The following table summarizes calculated band gap and volume per atom for 7 crystals of three elements. The calculations employed PBE+D3(BJ) as implemented in CP2K. The mean atomic mass is not a computed quantity but follows directly from the chemical formula.

```
crystal,mean atomic mass (u),band gap (eV),volume per atom (Å³)
SrBrF (P4/nmm),62.2,5.06,22.03
KAlTe2 (I4/mcm),80.3,1.61,31.06
CaHgCl4 (P-4m2),63.7,1.39,25.79
ZnGeO3 (C2/m),37.2,1.24,10.83
Rb3LiGe4 (Pnma),69.2,0.95,31.50
Sn2SeS3 (Cm),68.8,0.70,23.32
In5As4P (I-4),90.5,0.00,28.23
```

Of all entries, Rb3LiGe4 shows the largest volume per atom, 31.50 Å³, whereas the volume per atom of ZnGeO3, 10.83 Å³, is the smallest. The mean atomic mass generally follows the volume per atom, being higher in crystals whose volume per atom is larger. A counterexample is given by Rb3LiGe4 and In5As4P. With a volume per atom of 31.50 Å³, Rb3LiGe4 exceeds In5As4P (28.23 Å³) in this respect, but its mean atomic mass, 69.2 u, is lower than the 90.5 u found for In5As4P.